For 17 crystals of space group R-3m, formation energy and Debye temperature were computed with r2SCAN, using VASP 6.6.1, and are collected below. Mean atomic mass comes from the chemical formula, not from the calculations.

| crystal | formation energy (eV/atom) | elastic Debye temperature (K) | mean atomic mass (u) |
|---|---|---|---|
| LaTlTe2 | -1.360 | 159.9 | 149.6 |
| InBiTe2 | -0.292 | 182.3 | 144.8 |
| NbPt | -0.373 | 307.1 | 144.0 |
| TaPd | -0.109 | 278.0 | 143.7 |
| LuTlSe2 | -1.552 | 198.7 | 134.3 |
| LaTlSe2 | -1.675 | 185.9 | 125.3 |
| AgInTe2 | -0.262 | 184.7 | 119.5 |
| YTlSe2 | -1.627 | 213.8 | 112.8 |
| ScTlSe2 | -1.463 | 232.9 | 101.8 |
| SiSn | 0.255 | 276.6 | 73.4 |
| Ta2WB6 | -0.452 | 612.1 | 67.8 |
| K4CdP2 | -0.466 | 201.3 | 47.2 |
| ScInN2 | -1.056 | 610.7 | 46.9 |
| BaGeF6 | -3.378 | 335.4 | 40.5 |
| AlCuO2 | -2.338 | 646.3 | 30.6 |
| Zr2AlB6 | -0.668 | 934.9 | 30.5 |
| Sc3GaH12 | -0.112 | 431.1 | 13.5 |

On the whole, Debye temperature and mean atomic mass move in opposite directions. Where the Debye temperature is higher, the mean atomic mass is mostly lower. Compared with K4CdP2, NbPt has a higher Debye temperature, 307.1 K against 201.3 K, and nevertheless a higher mean atomic mass, 144.0 u against 47.2 u.